# Calculated distance to the site's neighbours, change in volume per atom and substitution energy of point defects in crystals that contain oxygen

The distance to the site's neighbours, change in volume per atom and substitution energy of 6 point defects in crystals that contain oxygen were calculated with LDA. The program was VASP 6.6.1. The results are in the table.

| crystal | crystal structure | defect | mean distance to neighbours (Å) | change in volume (%) | substitution energy (eV) |
|---|---|---|---|---|---|
| Ba2LiOsO6 | Fm-3m | Sb-doped, cell of 40 atoms | 2.00 | 1.62 | -0.3 |
| KScO2 | R-3m | Rb-doped, cell of 28 atoms | 2.69 | 1.14 | 0.4 |
| CuO | P4_2/mmc | N-doped, cell of 32 atoms | 1.87 | -0.30 | 2.6 |
| VO2 | P4_2/mnm | Cl-doped, cell of 24 atoms | 2.30 | 4.11 | 2.7 |
| FeH2SO5 | C2/c | Cl-doped, cell of 36 atoms | 1.70 | 4.42 | 3.9 |
| WO3 | P4/nmm | P-doped, −0.8% biaxial strain in the (001) plane, cell of 32 atoms | 2.20 | 6.61 | 7.0 |

Sort the crystals by change in volume per atom. The substitution energy then mostly grows as well. So a larger change in volume per atom tends to mean a higher substitution energy. Compare Sb-doped Ba2LiOsO6 and N-doped CuO. The change in volume per atom is larger for Sb-doped Ba2LiOsO6, 1.62 % against -0.30 %. Still, the substitution energy of Sb-doped Ba2LiOsO6 is lower, -0.3 eV against 2.6 eV. The change in volume per atom ranges from -0.30 % for N-doped CuO to 6.61 % for P-doped WO3.